Data: refractive index and linear thermal expansion coefficient at 300 K of 15 crystals of space group P3m1 that contain nitrogen, each value calculated in VASP with PBEsol.

| crystal | long-wavelength refractive index | linear thermal expansion at 300 K (×10⁻⁶/K) |
|---|---|---|
| Al2GaN3 | 2.23 | 3.26 |
| GaAlN2 | 2.26 | 3.37 |
| AlGa2N3 | 2.32 | 3.54 |
| ScAl2N3 | 2.35 | 3.02 |
| ScAlN2 | 2.44 | 3.36 |
| YAlN2 | 2.50 | 4.82 |
| ScGaN2 | 2.57 | 3.57 |
| ScInN2 | 2.63 | 3.13 |
| YGaN2 | 2.65 | 5.30 |
| YScN2 | 2.69 | 5.63 |
| ScAlGaN3 | 2.83 | 9.05 |
| ScAlInN3 | 2.87 | 9.00 |
| YScInN3 | 3.07 | 9.22 |
| ScGaInN3 | 3.07 | 10.62 |
| YScGaN3 | 3.13 | 10.66 |

- Highest value of refractive index: YScGaN3, 3.13. Lowest value: Al2GaN3, 2.23.
- Crystals with a larger linear thermal expansion coefficient at 300 K mostly have a higher refractive index as well.
- An exception: AlGa2N3, with a larger linear thermal expansion coefficient at 300 K than ScInN2 (3.54 ×10⁻⁶/K against 3.13 ×10⁻⁶/K), has a refractive index of 2.32, which is lower than the 2.63 of ScInN2.
- Another counterexample: the linear thermal expansion coefficient at 300 K is larger for Al2GaN3 (3.26 ×10⁻⁶/K) than for ScAl2N3 (3.02 ×10⁻⁶/K), whereas the refractive index is lower for Al2GaN3 (2.23) than for ScAl2N3 (2.35).
- Of the crystals in the table, 10 contain scandium. Their mean refractive index is 2.77, against 2.39 for the remaining ones.